**Crystals of two elements: transverse speed of sound, minimum optical phonon frequency and shear modulus**

We calculate the transverse speed of sound, minimum optical phonon frequency and shear modulus of 10 crystals of two elements with MACE-MPA-0, using MACE 0.3.16, and collect the results below.

```
crystal  structure  transverse speed of sound (km/s)  min. optical phonon at Γ (cm⁻¹)  shear modulus (GPa)
Ga3Au         Amm2                              0.91                               33                  7.5
Zn5Pt3        Pmm2                              1.70                               60                 37.3
TcW3         Pm-3n                              2.52                               79                111.0
CoCu      I4_1/amd                              2.84                              140                 71.7
PdRh2         Immm                              2.87                              124                 97.8
GaP           R-3m                              3.16                               77                 40.5
Sn3N4        Fd-3m                              3.27                               95                 78.7
WB2         P6/mmm                              3.28                              295                140.0
NbGe2         Fddd                              3.72                              108                111.1
B6Sb          R-3m                              4.54                              141                 86.1
```

WB2 tops the table in minimum optical phonon frequency with 295 cm⁻¹. Ga3Au sits at the bottom with 33 cm⁻¹. The minimum optical phonon frequency and the transverse speed of sound mostly increase together across the table. Compare CoCu and Sn3N4. The minimum optical phonon frequency of CoCu is higher, 140 cm⁻¹ against 95 cm⁻¹, yet its transverse speed of sound of 2.84 km/s is lower than the 3.27 km/s of Sn3N4.